# Overview of mean nearest-neighbour distance and density for crystals of space group I4/mmm

This page gives calculated mean nearest-neighbour distance and density for 17 crystals of space group I4/mmm. The calculations were done in the unnamed plane-wave code at the r2SCAN level. Unlike the other columns, the mean atomic mass needs no calculation beyond the formula.

```json
[
  {"crystal": "Ba3In2O5F2", "mean nearest-neighbour distance (Å)": 2.35, "density (g/cm³)": 6.293, "mean atomic mass (u)": 63.3},
  {"crystal": "LaCo2Ge2", "mean nearest-neighbour distance (Å)": 2.51, "density (g/cm³)": 7.854, "mean atomic mass (u)": 80.4},
  {"crystal": "NbNi3", "mean nearest-neighbour distance (Å)": 2.55, "density (g/cm³)": 9.264, "mean atomic mass (u)": 67.2},
  {"crystal": "Ti2Ta3", "mean nearest-neighbour distance (Å)": 2.82, "density (g/cm³)": 12.051, "mean atomic mass (u)": 127.7},
  {"crystal": "TaV6", "mean nearest-neighbour distance (Å)": 2.60, "density (g/cm³)": 8.252, "mean atomic mass (u)": 69.5},
  {"crystal": "Mg3In2O5F2", "mean nearest-neighbour distance (Å)": 2.06, "density (g/cm³)": 4.447, "mean atomic mass (u)": 35.0},
  {"crystal": "K2Na3Br5", "mean nearest-neighbour distance (Å)": 2.99, "density (g/cm³)": 2.967, "mean atomic mass (u)": 54.7},
  {"crystal": "K2Na2Cl2O", "mean nearest-neighbour distance (Å)": 2.43, "density (g/cm³)": 1.906, "mean atomic mass (u)": 30.2},
  {"crystal": "MgPb2H6", "mean nearest-neighbour distance (Å)": 2.12, "density (g/cm³)": 6.700, "mean atomic mass (u)": 49.4},
  {"crystal": "AlAg8", "mean nearest-neighbour distance (Å)": 2.84, "density (g/cm³)": 9.651, "mean atomic mass (u)": 98.9},
  {"crystal": "HfCo2Ge2", "mean nearest-neighbour distance (Å)": 2.41, "density (g/cm³)": 10.354, "mean atomic mass (u)": 88.3},
  {"crystal": "Ba3Y2O6", "mean nearest-neighbour distance (Å)": 2.29, "density (g/cm³)": 5.544, "mean atomic mass (u)": 62.3},
  {"crystal": "V7Ni", "mean nearest-neighbour distance (Å)": 2.53, "density (g/cm³)": 6.726, "mean atomic mass (u)": 51.9},
  {"crystal": "Ca2GeO4", "mean nearest-neighbour distance (Å)": 1.98, "density (g/cm³)": 4.420, "mean atomic mass (u)": 31.0},
  {"crystal": "Ga2BC2", "mean nearest-neighbour distance (Å)": 1.68, "density (g/cm³)": 5.307, "mean atomic mass (u)": 34.9},
  {"crystal": "CuRh2", "mean nearest-neighbour distance (Å)": 2.63, "density (g/cm³)": 11.359, "mean atomic mass (u)": 89.8},
  {"crystal": "InCu4Sn2Sb", "mean nearest-neighbour distance (Å)": 2.68, "density (g/cm³)": 7.735, "mean atomic mass (u)": 91.0}
]
```

In terms of mean nearest-neighbour distance, Ga2BC2 sits at the low end with 1.68 Å and K2Na3Br5 at the high end with 2.99 Å. There is a rough trend that the mean nearest-neighbour distance is larger where the mean atomic mass is higher.

HfCo2Ge2 and K2Na3Br5 go the other way. Although the mean atomic mass of HfCo2Ge2 (88.3 u) is higher than that of K2Na3Br5 (54.7 u), the mean nearest-neighbour distance of HfCo2Ge2 (2.41 Å) is smaller than that of K2Na3Br5 (2.99 Å). The same happens with MgPb2H6 and K2Na2Cl2O. Of the two, MgPb2H6 has the higher mean atomic mass (49.4 u vs. 30.2 u), while its mean nearest-neighbour distance (2.12 Å) is smaller than that of K2Na2Cl2O (2.43 Å).